Listed are 11 crystals of space group R-3 with their minimum direct gaps, as calculated in SIESTA with PBEsol. The crystal structures had been relaxed with PBE beforehand. The mean atomic mass was derived from the formula alone. Whether every crystal listed here can actually be made was not established by these calculations. Some are known only as calculated structures.

```
crystal,minimum direct gap (eV),mean atomic mass (u)
La2ScAlO6,4.336,44.6
La2YAlO6,4.238,49.0
Li2TaNbO6,2.843,38.4
Sc3GaO6,4.304,30.1
La2LuAlO6,4.158,57.6
GaFeO3,0.913,34.7
Ba2TaBiO6,2.588,76.1
GaInO3,1.533,46.5
Li2NbBiO6,1.442,41.2
KSbO3,2.722,41.8
CdSnS3,0.430,65.5
```

Across these crystals, the mean atomic mass showed no clear dependence on the minimum direct gap. Although La2YAlO6 and Sc3GaO6 were close in minimum direct gap (4.238 eV, 4.304 eV), their mean atomic mass was not: 49.0 u for La2YAlO6, 30.1 u for Sc3GaO6.